## Calculated median optical transition energy, onset of strong absorption and birefringence of crystals that contain carbon

Listed below are the median optical transition energy, onset of strong absorption and birefringence of 7 crystals that contain carbon. None of the values is taken from experiment: each was calculated with PBEsol, with VASP 6.6.1 used for the runs.

| crystal | median optical transition energy (eV) | onset of absorption above 10 per μm (eV) | birefringence, extraordinary less ordinary index |
|---|---|---|---|
| GeCO4 (I-4) | 10.7 | 5.5 | 0.01 |
| SiC (P3m1) | 7.2 | 4.5 | 0.04 |
| SiC (zinc blende) | 7.1 | 4.6 | 0.00 |
| ZnCN2 (R-3m) | 6.4 | 3.9 | 0.86 |
| SiC2N4 (Pn-3m) | 5.9 | 4.3 | 0.00 |
| CuCSN (P6_3mc) | 5.0 | 3.1 | 0.59 |
| CuSeCN (P6_3mc) | 4.9 | 3.1 | 0.45 |

For the 3 crystals that contain silicon, the birefringence averages 0.01. The remaining crystals average 0.48. If the crystals are compared pairwise, the one with the higher birefringence mostly has the lower onset of strong absorption. The trend does not hold for GeCO4 and SiC2N4: although GeCO4 has the higher birefringence of the two (0.01 against 0.00), its onset of strong absorption of 5.5 eV is higher than the 4.3 eV of SiC2N4.